## Table of surface energy and band gap for films with (11-20) faces that contain zinc

This table lists the surface energy and band gap of 7 films with (11-20) faces that contain zinc, calculated with PBE in Quantum ESPRESSO.

```
crystal	crystal structure	film	surface energy (J/m²)	band gap (eV)
Zn3TeSeS(11-20)	P3m1	4.1 Å	0.17	2.5
Zn4TeSe2S(11-20)	P3m1	10.2 Å	0.18	1.6
ZnCdHgS3(11-20)	P3m1	4.1 Å	0.20	1.9
ZnBe3Te2S2(11-20)	R3m	5.8 Å	0.36	1.5
ZnCdO2(11-20)	R3m	3.4 Å	0.50	1.6
ZnPtSn2(11-20)	P-3m1	6.6 Å	0.75	0.0
Zn(11-20)	hcp	9.2 Å	1.02	0.0
```

On the whole, a larger band gap goes along with a lower surface energy in this table. Not every pair fits. The band gap of ZnCdHgS3(11-20) is larger than that of Zn4TeSe2S(11-20) (1.9 eV against 1.6 eV), and still the surface energy of ZnCdHgS3(11-20) is higher (0.20 J/m² against 0.18 J/m²). The mean surface energy is 0.23 J/m² across the 4 crystals that contain sulfur, compared with 0.76 J/m² across the others.